## Computed density of states near the Fermi level and Fermi velocity, crystals that contain gold

This table gives calculated density of states near the Fermi level and Fermi velocity of 6 crystals that contain gold. The calculations were done with PBEsol+D3(BJ) in GPAW. The geometries come from a prior relaxation with PBEsol. The mean atomic mass needs no calculation, since it follows from each formula.

<table>
<tr><th>crystal</th><th>mean atomic mass (u)</th><th>DOS within 0.2 eV of the Fermi level (states/eV per atom)</th><th>mean Fermi velocity (×10⁵ m/s)</th></tr>
<tr><td>InAuSe2 (R-3m)</td><td>117</td><td>0.51</td><td>6.4</td></tr>
<tr><td>AuBiTe2 (P3m1)</td><td>165</td><td>0.29</td><td>4.6</td></tr>
<tr><td>AlGaAu (half-Heusler)</td><td>98</td><td>0.29</td><td>11.6</td></tr>
<tr><td>AuBiS2 (P3m1)</td><td>118</td><td>0.26</td><td>5.3</td></tr>
<tr><td>AuBiSe2 (P3m1)</td><td>141</td><td>0.26</td><td>4.5</td></tr>
<tr><td>InAuO2 (R-3m)</td><td>86</td><td>0.17</td><td>1.9</td></tr>
</table>

The Fermi velocity ranges from 1.9 ×10⁵ m/s for InAuO2 to 11.6 ×10⁵ m/s for AlGaAu. Crystals with higher densities of states near the Fermi level mostly have higher Fermi velocities as well. The trend does not always hold. InAuSe2 has a higher density of states near the Fermi level than AlGaAu (0.51 states/eV per atom against 0.29 states/eV per atom), yet its Fermi velocity is lower: 6.4 ×10⁵ m/s compared with 11.6 ×10⁵ m/s. The values AuBiS2 5.3 ×10⁵ m/s, AuBiSe2 4.5 ×10⁵ m/s, AuBiTe2 4.6 ×10⁵ m/s show that the Fermi velocity is not monotonic down the group.